# The median optical transition energy, onset of strong absorption and extinction coefficient at 193 nm of crystals that contain sulfur

In the table below are the median optical transition energy, onset of strong absorption and extinction coefficient at 193 nm of 12 crystals that contain sulfur. These values were not taken from elsewhere but calculated by us with r2SCAN in VASP.

| crystal | structure | median optical transition energy (eV) | onset of absorption above 10 per μm (eV) | extinction coefficient at 193 nm |
|---|---|---|---|---|
| LaSO | Cmce | 7.30 | 3.72 | 1.2 |
| Sc2CuAgS4 | P222_1 | 4.51 | 2.26 | 1.3 |
| Sc2CuAgS4 | I-4 | 4.51 | 2.27 | 1.3 |
| CuBSeS | P-4 | 5.45 | 2.96 | 1.4 |
| YCuS2 | P-4m2 | 5.17 | 2.51 | 1.5 |
| AgGaS2 | I-42d | 6.10 | 2.97 | 1.5 |
| Ca2AgAu3Si2S8 | P2 | 6.03 | 3.10 | 1.5 |
| Mg5HgSe2S4 | P3m1 | 6.80 | 3.59 | 1.6 |
| CaAgAuSiS4 | C2 | 6.01 | 3.07 | 1.7 |
| In2S3 | Cc | 5.97 | 3.20 | 1.8 |
| In4Cu4SeS7 | Imm2 | 4.50 | 1.85 | 1.9 |
| CuSiBiS | R3m | 3.29 | 1.62 | 2.1 |

In most cases, the crystals whose onset of strong absorption is higher are also those whose median optical transition energy is higher. Against this trend, In2S3 combines a higher onset of strong absorption than AgGaS2 (3.20 eV versus 2.97 eV) with a median optical transition energy that is lower (5.97 eV versus 6.10 eV). On average, the onset of strong absorption is 2.25 eV among the 6 crystals that contain copper, compared with 3.27 eV among the rest of the table.

These results leave open whether every one of the crystals can be produced, since some of them exist only as calculated structures.